Maximum zone-centre phonon frequency without LO shift, minimum optical phonon frequency and density of crystals that contain palladium

This table contains calculated values of the maximum zone-centre phonon frequency without LO shift, minimum optical phonon frequency and density for 9 crystals that contain palladium. The calculations were made with SevenNet-l3i5 in SevenNet. The mean atomic mass is not a calculated result but follows from the formula.

| crystal | max. phonon at Γ, no LO shift (cm⁻¹) | min. optical phonon at Γ (cm⁻¹) | mean atomic mass (u) | density (g/cm³) |
|---|---|---|---|---|
| MgZnPd (Imma) | 312.4 | 43 | 65.4 | 6.52 |
| TiPd (Pmma) | 197.3 | 68 | 77.1 | 8.11 |
| In5Ni6Pd (Imm2) | 251.7 | 41 | 86.1 | 8.38 |
| AuPdSn4 (P4/mmm) | 103.9 | 24 | 129.7 | 8.64 |
| Mn2Fe2Ni11Pd (Amm2) | 273.5 | 107 | 60.9 | 8.83 |
| CoNi2Pd (P2/m) | 299.3 | 66 | 70.7 | 9.64 |
| Pd3PtGe2Sn2 (Pm) | 185.9 | 59 | 112.1 | 10.10 |
| FeCoPd2 (Pmmm) | 270.1 | 78 | 81.9 | 10.14 |
| FePd6Pt (P4/mmm) | 198.5 | -44 | 111.2 | 12.30 |

The minimum optical phonon frequency mostly decreases as the mean atomic mass increases. FeCoPd2 does not follow this tendency. Compared with MgZnPd, it has the higher mean atomic mass (81.9 u against 65.4 u), but the higher minimum optical phonon frequency (78 cm⁻¹ against 43 cm⁻¹). Pd3PtGe2Sn2 and FePd6Pt have nearly the same mean atomic mass (112.1 u and 111.2 u), but their minimum optical phonon frequency differs clearly (59 cm⁻¹ and -44 cm⁻¹). The highest minimum optical phonon frequency in the table is found for Mn2Fe2Ni11Pd (107 cm⁻¹), the lowest for FePd6Pt (-44 cm⁻¹).

Negative entries among the phonon frequencies stand for imaginary modes, which show that the structure is unstable in this form.